Listed below are 7 films with (001) faces with their density of states near the Fermi level and surface energy, as computed with PBE in CP2K 2026.2.

| crystal | crystal structure | film | DOS within 0.2 eV of the Fermi level (states/eV per atom) | surface energy (J/m²) |
|---|---|---|---|---|
| Ta2VC3(001) | Immm | 14.0 Å | 0.59 | 3.574 |
| HfN(001) | rock salt | 4.5 Å | 0.49 | 1.614 |
| TaC(001) | rock salt | 4.5 Å | 0.37 | 1.815 |
| BaSn(001) | Cmcm | 11.8 Å | 0.67 | 0.488 |
| ZrTi4N5(001) | I4/m | 8.7 Å | 0.47 | 1.240 |
| RhRu(001) | C2/m | 13.8 Å | 1.31 | 2.578 |
| NbPS(001) | Immm | 6.0 Å | 0.48 | 1.399 |

No clear relation between the surface energy and the density of states near the Fermi level is apparent in the table. The surface energy ranges from 0.488 J/m² for BaSn(001) to 3.574 J/m² for Ta2VC3(001).